### Minimum direct gap, mean nearest-neighbour distance, ionisation energy and electron affinity: values for films that contain nitrogen

For each of 10 films that contain nitrogen, the table records the minimum direct gap, mean nearest-neighbour distance, ionisation energy and electron affinity as calculated with r2SCAN in the unnamed plane-wave code.

```
crystal          crystal structure                    film  minimum direct gap (eV)  mean nearest-neighbour distance (Å)  ionisation energy (eV)  electron affinity (eV)
GaIn5N6(10-10)                P31m                  15.6 Å                     0.56                               2.0553                     5.3                     4.8
Cd2Ge2As3N(110)                  –   8 Å, N at the surface                     0.88                               2.2102                     5.1                     4.3
Mg2SbN3(110)                Cmc2_1                   5.1 Å                     1.10                               1.9662                     5.4                     4.3
GaN(110)               zinc blende                   9.5 Å                     2.01                               1.9024                     5.9                     4.0
AlGaAsN(11-20)                P3m1                   5.3 Å                     1.54                               2.0093                     5.2                     4.0
TaZn2N3(100)                Cmc2_1                   4.9 Å                     2.79                               1.9168                     5.6                     3.2
ZnAlNO(100)                 Pca2_1                   5.5 Å                     2.55                               1.7823                     5.6                     3.1
Al5GaN6(10-10)                   –  9 Å, Al at the surface                     3.35                               1.8425                     6.0                     2.6
NbN(110)                    I4_1md                  13.4 Å                     0.48                               2.1690                     2.9                     2.5
CsCN(010)                     Amm2                   8.6 Å                     5.39                               1.8649                     6.0                     1.0
```

As a rule, though not without exceptions, the crystals whose mean nearest-neighbour distance is larger have the lower ionisation energy. One exception is CsCN(010): its mean nearest-neighbour distance of 1.8649 Å is larger than the 1.7823 Å of ZnAlNO(100), but its ionisation energy, 6.0 eV, is higher than that of ZnAlNO(100), 5.6 eV. No crystal in the table exceeds the mean nearest-neighbour distance of Cd2Ge2As3N(110), which is 2.2102 Å, and none falls below that of ZnAlNO(100), which is 1.7823 Å.